Each of the 17 phosphorus-doped crystals below was calculated with PBE in CP2K, and the table gives the resulting maximum gap near the Fermi level and maximum atomic spin moment.

| crystal | crystal structure | defect | max. gap near the Fermi level (eV) | max. spin moment of an atom (μB) |
|---|---|---|---|---|
| C | – | P-doped, sheet, cell of 32 atoms | 0.368 | 0.16 |
| Rb2PdC2 | P-3m1 | P-doped, −0.75% biaxial strain in the (0001) plane, cell of 30 atoms | 1.109 | 0.28 |
| Rb2NiTe2 | Immm | P-doped, cell of 35 atoms | 0.290 | 0.34 |
| NaS | P6_3/mmc | P-doped, cell of 32 atoms | 0.543 | 0.63 |
| Li8S3O | Pm-3m | P-doped, cell of 48 atoms | 2.576 | 0.70 |
| HfO2 | P2_1/c | P-doped, cell of 24 atoms | 1.752 | 0.71 |
| Al2S3 | P6_1 | P-doped, cell of 30 atoms | 1.633 | 0.73 |
| LaYTa2O8 | P2 | P-doped, cell of 24 atoms | 1.255 | 0.73 |
| TeO2 | P4_32_12 | P-doped, cell of 24 atoms | 1.080 | 0.74 |
| ZrHf3O8 | P1 | P-doped, cell of 24 atoms | 1.683 | 0.74 |
| SnSiO4 | Cmmm | P-doped, cell of 24 atoms | 0.620 | 0.77 |
| YInO3 | R32 | P-doped, cell of 30 atoms | 0.326 | 0.78 |
| Sr2HfTiO6 | I4/m | P-doped, cell of 40 atoms | 0.907 | 0.79 |
| LiMgVO4 | Cmcm | P-doped, cell of 28 atoms | 1.083 | 0.82 |
| NaNbO3 | R3c | P-doped, cell of 30 atoms | 0.388 | 0.86 |
| GeO2 | P4_2/mnm | P-doped, cell of 24 atoms | 0.438 | 0.93 |
| TiSiO4 | C2 | P-doped, cell of 36 atoms | 1.478 | 0.95 |

No crystal here has a maximum gap near the Fermi level above that of P-doped Li8S3O, which is 2.576 eV, and none has one below that of P-doped Rb2NiTe2, which is 0.290 eV. The maximum gaps near the Fermi level do not follow the maximum atomic spin moments in any clear way in these data. The 3 crystals that contain sulfur have a mean maximum gap near the Fermi level of 1.584 eV, the others one of 0.913 eV.